**Calculated longitudinal speed of sound, mean nearest-neighbour distance, transverse speed of sound and shear modulus of crystals of three elements**

For 10 crystals of three elements we list here the longitudinal speed of sound, mean nearest-neighbour distance, transverse speed of sound and shear modulus, which were obtained from calculations with SevenNet-0, carried out in SevenNet.

```
crystal	longitudinal speed of sound (km/s)	mean nearest-neighbour distance (Å)	transverse speed of sound (km/s)	shear modulus (GPa)
HfTi2N3 (I4/mmm)	7.3	2.1265	3.828	122.85
ZrHfN2 (P-6m2)	6.2	2.2828	3.196	105.36
Ti3CrN4 (C2/m)	8.2	2.0887	4.299	102.91
AlPtMo6 (Pm-3)	5.9	2.5595	2.845	85.76
BaPbO3 (Imma)	4.1	2.3101	1.925	29.22
Si5GeSn2 (Cmm2)	5.0	2.4438	2.608	26.63
Nd2CuS4 (I4/mmm)	4.9	2.5341	2.107	23.78
PbSO4 (Pmn2_1)	3.4	1.6615	1.776	16.86
KFeF3 (cubic perovskite)	4.7	2.2607	2.204	16.83
K2ZnH4 (I4/mmm)	4.4	2.0965	2.507	15.11
```

Of the crystals listed, AlPtMo6 has the largest mean nearest-neighbour distance, 2.5595 Å, and PbSO4 the smallest, at 1.6615 Å. The shear modulus and the mean nearest-neighbour distance of these crystals do not appear to be related in any clear way. With respect to shear modulus, PbSO4 and KFeF3 are almost alike, at 16.86 GPa and 16.83 GPa, yet the mean nearest-neighbour distance is 1.6615 Å for the one and 2.2607 Å for the other.